**Crystals of space group I-42d: calculated volume per atom and density**

Here are the volume per atom and density I calculated for 18 crystals of space group I-42d, using MACE-MPA-0 as implemented in MACE 0.3.16. The mean atomic mass follows from the formula of each crystal and is not one of the calculated results.

| crystal | volume per atom (Å³) | mean atomic mass (u) | density (g/cm³) |
|---|---|---|---|
| NaS2 | 23.8 | 29.04 | 2.022 |
| GaAgO2 | 14.2 | 52.40 | 6.117 |
| Sn3Pb | 29.8 | 140.83 | 7.854 |
| LiInSe2 | 26.9 | 69.93 | 4.311 |
| CO2 | 8.0 | 14.67 | 3.030 |
| InAlN2 | 12.9 | 42.45 | 5.465 |
| LiInTe2 | 33.4 | 94.24 | 4.679 |
| Ge2SiN4 | 11.1 | 32.77 | 4.915 |
| CdSnAs2 | 29.4 | 95.24 | 5.384 |
| GaCuTe2 | 28.3 | 97.12 | 5.689 |
| Zn2SiO4 | 11.9 | 31.83 | 4.459 |
| CdSnSb2 | 35.9 | 118.66 | 5.489 |
| CuInS2 | 21.9 | 60.62 | 4.590 |
| GeSn3 | 26.0 | 107.19 | 6.848 |
| InCuTe2 | 31.3 | 108.39 | 5.747 |
| SiSn3 | 25.1 | 96.05 | 6.356 |
| Si2GeC | 15.1 | 35.20 | 3.881 |
| AlAgSe2 | 25.4 | 73.20 | 4.786 |

The volume per atom and the mean atomic mass broadly go together here, so that a larger volume per atom usually comes with a higher mean atomic mass. An example that does not follow the pattern is NaS2, whose volume per atom of 23.8 Å³ exceeds the 12.9 Å³ of InAlN2, while the mean atomic mass of NaS2 (29.04 u) is lower than that of InAlN2 (42.45 u). If you separate out the 3 crystals that contain oxygen, their mean volume per atom is 11.4 Å³, against 25.1 Å³ for the remaining ones.